Table of density, effective electron mass and volume per atom for crystals that contain aluminium

For 7 crystals that contain aluminium, the density, effective electron mass and volume per atom were calculated with PBEsol, using VASP, and are collected in the table.

| crystal | structure | density (g/cm³) | electron mass (mₑ) | volume per atom (Å³) |
|---|---|---|---|---|
| Sc2Al2GaAs5 | Imm2 | 3.96 | 0.89 | 24.669 |
| AlGa4As4P | R3m | 4.76 | 0.06 | 22.193 |
| Al4GaAs3N2 | I-4m2 | 4.16 | 0.15 | 17.164 |
| ZrZnAl2N4 | Pm | 4.63 | 0.35 | 11.944 |
| Ga3AlN4 | Pmm2 | 5.45 | 0.20 | 11.137 |
| AlAuO2 | P6_3/mmc | 9.60 | 0.56 | 11.068 |
| AlGa3Cu4O8 | P-3m1 | 6.01 | 0.55 | 10.685 |

The largest volume per atom in the table is found for Sc2Al2GaAs5 (24.669 Å³), the smallest for AlGa3Cu4O8 (10.685 Å³). Where the volume per atom is larger, the density is usually lower. One exception is given by AlGa4As4P and Al4GaAs3N2, with values of volume per atom of 22.193 Å³ and 17.164 Å³ and values of density of 4.76 g/cm³ and 4.16 g/cm³. Here the crystal with the larger volume per atom, AlGa4As4P, has the higher density. A mean atomic mass of 63.65 u is found for AlGa4As4P, against 43.04 u for Al4GaAs3N2. Because density is mean atomic mass over volume per atom, this heavier mass makes AlGa4As4P the denser of the two, even with its larger volume per atom.